This table collects calculated maximum zone-centre phonon frequency without LO shift and effective electron mass for 9 crystals of space group P4/mmm. The calculations used PBEsol and were carried out in the unnamed plane-wave code.

| crystal | max. phonon at Γ, no LO shift (cm⁻¹) | electron mass (mₑ) |
|---|---|---|
| Mg3ZrHf2O9 | 857.7 | 0.235 |
| YMg2TaO6 | 851.6 | 0.235 |
| SrZrAl2O6 | 830.3 | 0.593 |
| LaYAl2O6 | 795.3 | 0.495 |
| Sc2ZrPbO6 | 787.5 | 0.421 |
| BaZrGa2O6 | 783.7 | 0.608 |
| KLaSn2O6 | 732.2 | 0.210 |
| Ba2ZrHfO6 | 728.8 | 0.479 |
| YInF6 | 556.4 | 0.569 |

The data give no clear connection between effective electron mass and maximum zone-centre phonon frequency without LO shift.